A table of ionisation energy, band gap and electron affinity for films with (11-20) faces

Here we look at 6 films with (11-20) faces. For each one, the table gives the ionisation energy, band gap and electron affinity, calculated with PBEsol+D3(BJ) using PySCF. Before these calculations, the crystal structures had been relaxed with PBEsol.

| crystal | crystal structure | film | ionisation energy (eV) | band gap (eV) | electron affinity (eV) |
|---|---|---|---|---|---|
| Al3In2P5(11-20) | R3m | 6.0 Å | 5.551 | 0.510 | 5.041 |
| Al2AsP(11-20) | R3m | 9.9 Å | 5.420 | 0.750 | 4.669 |
| Cd2AsCl(11-20) | P3m1 | 6.7 Å | 5.245 | 0.997 | 4.249 |
| Al2In3As2P3(11-20) | R3m | 8.2 Å | 5.410 | 1.243 | 4.167 |
| HgPbTeS(11-20) | R3m | 9.6 Å | 4.970 | 1.283 | 3.687 |
| HgCdTe2(11-20) | P3m1 | 6.9 Å | 5.245 | 1.621 | 3.625 |

Of all the crystals in the table, HgCdTe2(11-20) has the largest band gap, at 1.621 eV, and Al3In2P5(11-20) has the smallest band gap, at 0.510 eV. The electron affinity and the band gap put these crystals in opposite orders. The crystal at the top of one ranking is at the bottom of the other, and so on for every crystal. It helps to compare groups. Among the 3 crystals that contain phosphorus, the band gap averages 0.834 eV, whereas the remaining crystals average 1.300 eV.